Calculated distance to the site's neighbours, density of states near the Fermi level and substitution energy for point defects in crystals that contain silicon

This table holds calculated distance to the site's neighbours, density of states near the Fermi level and substitution energy for 12 point defects in crystals that contain silicon. The method is PBE, and the program is the unnamed code.

| crystal | crystal structure | defect | mean distance to neighbours (Å) | DOS within 0.4 eV of the Fermi level (states/eV per atom) | substitution energy (eV) |
|---|---|---|---|---|---|
| Co3Ni2Si10 | C2/m | Cu-doped, cell of 30 atoms | 2.3956 | 0.21 | 1.58 |
| CoSi2 | fluorite | Zn-doped, cell of 24 atoms | 2.4720 | 0.26 | 2.31 |
| Y2AlSi2 | Immm | Ga-doped, cell of 35 atoms | 2.5726 | 0.47 | 0.47 |
| Ti3NbSi8 | Cm | Mn-doped, cell of 24 atoms | 2.6145 | 0.39 | 1.87 |
| TaW3Si8 | I4/mmm | Ga-doped, cell of 24 atoms | 2.6735 | 0.26 | 0.68 |
| HfTi3Si3Ge | Pm | Mo-doped, cell of 32 atoms | 2.6781 | 0.44 | 1.26 |
| TiPt3Si4 | Pm | Ga-doped, cell of 32 atoms | 2.6854 | 0.50 | 0.05 |
| NiPdSi2 | Pmn2_1 | In-doped, cell of 32 atoms | 2.6871 | 0.30 | 0.72 |
| W3MoSi8 | C2/m | Sn-doped, cell of 36 atoms | 2.7215 | 0.15 | 2.23 |
| WSiGe | Pmmn | As-doped, cell of 24 atoms | 2.7219 | 0.24 | 0.39 |
| Ti3Co2NiSi3 | Amm2 | Hf-doped, cell of 36 atoms | 2.8662 | 0.76 | 0.12 |
| CaSi2 | R-3m | Cd-doped, cell of 24 atoms | 3.0062 | 0.21 | 2.06 |

The distance to the site's neighbours ranges from 2.3956 Å for Cu-doped Co3Ni2Si10 up to 3.0062 Å for Cd-doped CaSi2. No clear link between the substitution energy and the distance to the site's neighbours shows up in these rows.

Defect energies refer to neutral defects, with atoms exchanged against the pure elements.